# Crystals that contain copper: elastic constant C44, mean nearest-neighbour distance and maximum zone-centre phonon frequency without LO shift

The table below lists elastic constant C44, mean nearest-neighbour distance and maximum zone-centre phonon frequency without LO shift for 17 crystals that contain copper. All values are calculated, using EAM in LAMMPS 22 Jul 2025.

| crystal | structure | C44 (GPa) | mean nearest-neighbour distance (Å) | max. phonon at Γ, no LO shift (cm⁻¹) |
|---|---|---|---|---|
| Co2NiCu | R3m | 57.75 | 2.500 | 310.9 |
| Ta2Al5Cu | P4/mmm | 37.94 | 2.669 | 310.8 |
| Co7Cu3 | P3m1 | 55.44 | 2.507 | 310.0 |
| AlNi2Cu4Pt | R-3m | 30.62 | 2.494 | 309.2 |
| Co2Ni3Cu3 | P-4m2 | 107.52 | 2.507 | 306.2 |
| Al2Cu3Pt3 | R-3m | 7.99 | 2.526 | 298.5 |
| NiCu2Pt | I4/mmm | 90.05 | 2.534 | 276.5 |
| TiCu | CsCl type | 84.07 | 2.672 | 253.4 |
| ZrTiCu2 | P4/mmm | 74.30 | 2.688 | 251.1 |
| Ni2Cu3Ag3 | P-6m2 | 12.57 | 2.477 | 249.2 |
| CoCu3 | Fm-3m | 86.85 | 2.512 | 237.6 |
| NiCu2Ag | P4/mmm | 47.19 | 2.649 | 235.7 |
| TiAlCuPt | F-43m | 48.08 | 2.696 | 234.6 |
| TiCu2Au | F-43m | 55.58 | 2.692 | 231.7 |
| AlCu2Ag | F-43m | 39.73 | 2.664 | 231.3 |
| AlCuAgPt | F-43m | 41.35 | 2.676 | 219.8 |
| CuPd | CsCl type | 80.21 | 2.608 | 205.2 |

Al2Cu3Pt3 has the lowest elastic constant C44 here, 7.99 GPa. At the other end is Co2Ni3Cu3, with 107.52 GPa. There is no clear trend between elastic constant C44 and mean nearest-neighbour distance in these crystals. Of these crystals, 6 contain aluminium. Their mean elastic constant C44 is 34.28 GPa, against 68.32 GPa for the rest.